Table of formation energy, mean nearest-neighbour distance and maximum zone-centre phonon frequency without LO shift, crystals that contain bromine

Calculated values of formation energy, mean nearest-neighbour distance and maximum zone-centre phonon frequency without LO shift for 8 crystals that contain bromine follow. Method: PET-MAD-S 1.6. Program: UPET.

```
crystal       structure  formation energy (eV/atom)  mean nearest-neighbour distance (Å)  max. phonon at Γ, no LO shift (cm⁻¹)
K2SnI4BrCl         I4mm                     -1.2803                                2.970                                   275
Na2LiBr2Cl         P3m1                     -1.9378                                2.803                                   299
KZrPBr2           P-6m2                     -1.4755                                2.747                                   331
AlSbP2Br2          P2/m                     -0.2359                                2.473                                   460
CuBr        zinc blende                     -0.4233                                2.445                                   136
LiCuBrCl           P3m1                     -1.1902                                2.380                                   371
Au4Br3N3             C2                      0.8490                                2.173                                   576
Pd2BrN             P4_2                      0.3540                                2.029                                   799
```

The largest mean nearest-neighbour distance belongs to K2SnI4BrCl, at 2.970 Å. The smallest mean nearest-neighbour distance belongs to Pd2BrN, at 2.029 Å. A higher formation energy mostly goes with a smaller mean nearest-neighbour distance in this table. Compare AlSbP2Br2 and LiCuBrCl: formation energy -0.2359 eV/atom against -1.1902 eV/atom, mean nearest-neighbour distance 2.473 Å against 2.380 Å. Despite the higher formation energy, AlSbP2Br2 has the larger mean nearest-neighbour distance.